The table lists density and volume per atom for 9 crystals with the rock-salt structure, calculated with r2SCAN-L in VASP. The mean atomic mass is not a result of the calculations, but follows directly from the chemical formula.

| crystal | mean atomic mass (u) | density (g/cm³) | volume per atom (Å³) |
|---|---|---|---|
| InTe | 121.21 | 6.56 | 30.676 |
| PbS | 119.63 | 7.43 | 26.742 |
| PdTe | 117.01 | 8.86 | 21.941 |
| HgS | 116.33 | 8.96 | 21.553 |
| GaSe | 74.35 | 5.92 | 20.837 |
| AlS | 29.52 | 2.87 | 17.077 |
| ZnS | 48.72 | 4.95 | 16.360 |
| AlP | 28.98 | 3.02 | 15.950 |
| CaO | 28.04 | 3.38 | 13.764 |

As a rule, though not without exceptions, the volume per atom is larger for crystals whose mean atomic mass is higher. The comparison of ZnS with AlS runs against the tendency: the mean atomic mass of ZnS is higher (48.72 u against 29.52 u), whereas its volume per atom is smaller (16.360 Å³ against 17.077 Å³).